### Crystals of two elements: density and volume per atom

The table below gives the density and volume per atom of 6 crystals of two elements, calculated with PBE in VASP 6.6.1. The mean atomic mass requires no calculation, being determined by the formula.

| crystal | density (g/cm³) | volume per atom (Å³) | mean atomic mass (u) |
|---|---|---|---|
| ZnAu2 (I4/mmm) | 15.11 | 16.83 | 153 |
| CuMo7 (Cmmm) | 9.91 | 15.40 | 92 |
| Rb2V (Pn-3m) | 1.56 | 78.58 | 74 |
| Ti2Ga3 (Fd-3m) | 3.66 | 27.64 | 61 |
| MgCr (CsCl type) | 3.45 | 18.36 | 38 |
| SiB5 (Pmmm) | 2.33 | 9.75 | 14 |

Of the crystals listed, ZnAu2 has the highest density (15.11 g/cm³) and Rb2V the lowest density (1.56 g/cm³). Where the density is higher, the mean atomic mass is generally higher too. Compare MgCr with Rb2V: the density is 3.45 g/cm³ for MgCr and 1.56 g/cm³ for Rb2V, so higher for MgCr, whereas the mean atomic mass of MgCr, 38 u, is lower than that of Rb2V, 74 u. With a volume per atom of 78.58 Å³ against 18.36 Å³ for MgCr, Rb2V ends up the less dense of the pair despite its heavier atoms. Because density is mean atomic mass divided by volume per atom, the extra room accounts for this entirely.